Density and volume per atom of crystals of space group R-3m

The values below are calculated, not measured. They give the density and volume per atom of 19 crystals of space group R-3m, from PBEsol runs in VASP 6.6.1. The mean atomic mass needs no calculation. The formula fixes it.

```
crystal     density (g/cm³)  mean atomic mass (u)  volume per atom (Å³)
MnGa2Pt4Re           16.369                 145.1                  14.7
Fe3Pt                11.935                  90.7                  12.6
MgRe4O8              10.333                  69.0                  11.1
NiCu4                 9.358                  62.6                  11.1
V2WMo2C5              9.253                  53.8                   9.6
AgAuBr2               8.491                 116.2                  22.7
Pb5SeS4               7.875                 124.3                  26.2
LiBiO2                7.761                  62.0                  13.3
Zn                    7.667                  65.4                  14.2
Al2NiCu5              7.554                  53.8                  11.8
CaPtO2                7.461                  66.8                  14.9
ZrCu                  7.388                  77.4                  17.4
InAlN2                6.762                  42.5                  10.4
ZrGeN2                6.290                  48.0                  12.7
YAlGa2N4              6.244                  38.9                  10.4
Sc3In2N5              6.147                  43.5                  11.7
AgSbS2                6.011                  73.4                  20.3
MgSnTe2               5.757                  99.6                  28.7
Ca4Li2CdHg            3.725                  60.9                  27.1
```

The table shows a trend. When the volume per atom is larger, the mean atomic mass is mostly higher too. Among the departures from this tendency is Ca4Li2CdHg. Its volume per atom of 27.1 Å³ exceeds the 12.6 Å³ of Fe3Pt, whereas its mean atomic mass (60.9 u) is lower than the 90.7 u found for Fe3Pt. Compare Fe3Pt with ZrGeN2. Their volume per atom is close, 12.6 Å³ and 12.7 Å³. But the mean atomic mass is 90.7 u for Fe3Pt and 48.0 u for ZrGeN2.